The table below gives the maximum zone-centre phonon frequency without LO shift, minimum optical phonon frequency and mean nearest-neighbour distance of 10 crystals of four elements, calculated with SevenNet-0 in SevenNet 0.13.0.

```
crystal	max. phonon at Γ, no LO shift (cm⁻¹)	min. optical phonon at Γ (cm⁻¹)	mean nearest-neighbour distance (Å)
Li2Fe2AsP (P4mm)	325	148.93	2.3922
CsVCuN2 (P-4m2)	370	-110.23	2.1847
NiPdPtRu (Pmmm)	201	-32.70	2.6993
TaAlCoNi (P4mm)	280	107.04	2.4985
Ti3Ta3Si2C4 (P3m1)	643	48.66	2.2428
ZrGeSn2O8 (Pmm2)	712	-160.81	2.0109
Sr2MgPb2O7 (P-42_1m)	599	-73.32	2.1129
Ca2RuSnO6 (I4/m)	733	-167.54	2.1062
Hf2GeSnO8 (Cm)	871	-41.08	1.9347
TiSiN2O (Cc)	900	130.76	1.7183
```

The maximum zone-centre phonon frequencies without LO shift and mean nearest-neighbour distances broadly run in opposite directions: crystals with a higher maximum zone-centre phonon frequency without LO shift mostly show a smaller mean nearest-neighbour distance. Ti3Ta3Si2C4 is an exception: its maximum zone-centre phonon frequency without LO shift is higher than that of CsVCuN2 (643 cm⁻¹ against 370 cm⁻¹), yet its mean nearest-neighbour distance is larger (2.2428 Å against 2.1847 Å). The highest maximum zone-centre phonon frequency without LO shift in the table belongs to TiSiN2O, at 900 cm⁻¹, and the lowest to NiPdPtRu, at 201 cm⁻¹. A negative entry in the phonon table stands for an imaginary frequency and shows that the structure is not stable in this form.